Calculated density and minimum direct gap of crystals that contain phosphorus

For 15 crystals that contain phosphorus, the density and minimum direct gap have been calculated with r2SCAN, using VASP. The results are collected in the table below. The column for mean atomic mass requires no calculation, since it is determined by the formula.

| crystal | structure | mean atomic mass (u) | density (g/cm³) | minimum direct gap (eV) |
|---|---|---|---|---|
| LiBeP | P4/nmm | 15.6 | 1.997 | 2.0 |
| Na2PHO4 | P2_1 | 17.7 | 2.639 | 5.8 |
| GaAlP2 | I-42d | 39.7 | 3.232 | 1.9 |
| Al2AsP | P-4m2 | 40.0 | 3.068 | 1.8 |
| AlGa3P4 | Pmm2 | 45.0 | 3.678 | 1.9 |
| Ga3P2N | Cc | 47.5 | 4.690 | 1.5 |
| Ag3SiP7 | P2_1/m | 51.7 | 4.591 | 0.7 |
| Zn2Ge2AsP3 | C2 | 55.5 | 4.493 | 1.5 |
| In2BAsP2 | I-4m2 | 62.9 | 4.930 | 0.2 |
| InP | P4_2/mnm | 72.9 | 4.464 | 1.2 |
| Al2In5As5P2 | R3m | 76.0 | 4.850 | 0.7 |
| AlIn6As5P2 | Cm | 82.3 | 5.102 | 0.6 |
| AlIn3Sb2P2 | Amm2 | 84.6 | 4.892 | 0.4 |
| IrP2 | P2_1/c | 84.7 | 9.204 | 1.7 |
| In2SbP | P-4m2 | 95.6 | 5.251 | 0.2 |

The density ranges from 1.997 g/cm³ for LiBeP to 9.204 g/cm³ for IrP2. In general, the higher the density, the higher the mean atomic mass, with some exceptions. This does not hold for Ga3P2N and InP. The density is 4.690 g/cm³ for Ga3P2N and 4.464 g/cm³ for InP, while the mean atomic mass is 47.5 u and 72.9 u, so the mean atomic mass of Ga3P2N is lower. Since density is the mean atomic mass divided by the volume per atom, the larger volume per atom of InP (27.1 Å³, against 16.8 Å³ for Ga3P2N) more than offsets its heavier atoms and makes it the less dense crystal. Likewise, In2BAsP2 has a higher density than Al2In5As5P2 (4.930 g/cm³ and 4.850 g/cm³, respectively), while the mean atomic mass of In2BAsP2, 62.9 u, is lower than the value of 76.0 u found for Al2In5As5P2.